Data on band gaps for crystals that contain cadmium

Calculations with LAK in VASP 6.6.1 gave the band gaps shown here for 9 crystals that contain cadmium. The crystal structures were relaxed beforehand with r2SCAN. The mean atomic mass follows directly from the formula of each crystal and is not a result of the calculations.

| crystal | mean atomic mass (u) | band gap (eV) |
|---|---|---|
| Cd2SiGeO6 (R3) | 42 | 2.98 |
| Zn2CdS3 (Cmc2_1) | 57 | 2.70 |
| Zn2CdSe2S (Imm2) | 72 | 2.12 |
| CdS (P3m1) | 72 | 1.89 |
| Cs2CdSnBr2Cl4 (I4/mmm) | 80 | 2.15 |
| Cd4TeSe3 (Cm) | 102 | 1.10 |
| Cd2TeSe (P3m1) | 108 | 0.87 |
| Cd3Te2Se (Imm2) | 112 | 1.20 |
| Mg2CdHg3Te6 (C2) | 127 | 0.81 |

Crystals with a larger band gap tend to have a lower mean atomic mass. The tendency does not hold in every case. Compare Cs2CdSnBr2Cl4 and CdS: the former has the larger band gap (2.15 eV against 1.89 eV), but its mean atomic mass is higher (80 u against 72 u). Across the table, the band gap ranges from 0.81 eV for Mg2CdHg3Te6 to 2.98 eV for Cd2SiGeO6.